**Crystals of space group Pm-3n: lattice parameter a, electron–phonon coupling constant, density and electron mean free path at 300 K**

Calculated with PBEsol in the unnamed plane-wave code, the lattice parameter a, electron–phonon coupling constant, density and electron mean free path at 300 K of 14 crystals of space group Pm-3n are collected in the table below.

| crystal | a (Å) | electron–phonon coupling λ | density (g/cm³) | electron mean free path at 300 K (nm) |
|---|---|---|---|---|
| Ta3Rh | 5.110 | 0.309 | 16.08 | 7 |
| Ta3Sb | 5.239 | 0.326 | 15.35 | 6 |
| Mo3Si | 4.860 | 0.408 | 9.14 | 8 |
| GaMo3 | 4.912 | 0.437 | 10.02 | 6 |
| Mo | 4.996 | 0.442 | 10.22 | 6 |
| Mo3Sn | 5.064 | 0.445 | 10.40 | 6 |
| Ti3Cu | 4.927 | 0.620 | 5.75 | 2 |
| Ta | 5.252 | 0.639 | 16.59 | 2 |
| Nb3Ir | 5.113 | 0.667 | 11.70 | 4 |
| Ti3Pt | 4.981 | 0.692 | 9.10 | 2 |
| Zr3Au | 5.449 | 0.725 | 9.66 | 3 |
| Ti3Pd | 4.995 | 0.749 | 6.66 | 2 |
| Nb3Rh | 5.108 | 0.758 | 9.51 | 4 |
| V3Ni | 4.609 | 0.784 | 7.17 | 2 |

The density and the lattice parameter a tend to rise together: crystals with a higher density mostly show a larger lattice parameter a. The tendency does not hold for Ta3Rh and Zr3Au. Of the two, Ta3Rh has the higher density (16.08 g/cm³ against 9.66 g/cm³), while its lattice parameter a is smaller: 5.110 Å against 5.449 Å. Another exception is Mo3Si compared with Ti3Pd. Although the density of Mo3Si is higher (9.14 g/cm³ versus 6.66 g/cm³), its lattice parameter a (4.860 Å) is smaller than that of Ti3Pd (4.995 Å).